Calculated distance to the site's neighbours and change in volume per atom for point defects in crystals that contain carbon

So what we're looking at is distance to the site's neighbours and change in volume per atom for 11 point defects in crystals that contain carbon, all calculated with CHGNet 0.3.0 in the chgnet package.

\begin{tabular}{lrrrr}
\hline
crystal & crystal structure & defect & mean distance to neighbours (Å) & change in volume (\%) \\
\hline
WC & WC type & 5.56\% Mo & 2.226 & -0.18 \\
Nb2AlC & P6\_3/mmc & 25\% Ga & 2.994 & -0.13 \\
Si5SnC6 & P3m1 & B-doped, cell of 36 atoms & 1.971 & 1.00 \\
Si4Ge3Sn2C3 & Pmm2 & Ga-doped, cell of 24 atoms & 2.447 & 0.82 \\
TaSiC2 & P3m1 & 11.1\% Al & 2.006 & 0.83 \\
LuNi2B2C & I4/mmm & 25\% N & 1.338 & -0.79 \\
Ti2C & Fd-3m & 12.5\% B & 2.199 & 1.15 \\
In2CS & P3m1 & 12.5\% Sn, +1\% biaxial strain in the (0001) plane & 2.158 & -0.43 \\
Si3C & C2/m & 25\% B & 1.586 & 2.28 \\
HfSiC2 & P3m1 & 16.7\% P & 2.366 & 9.63 \\
NbGeC2 & P3m1 & 25\% Ta & 2.097 & -0.21 \\
\hline
\end{tabular}

So here the distance to the site's neighbours doesn't follow the change in volume per atom in any obvious way.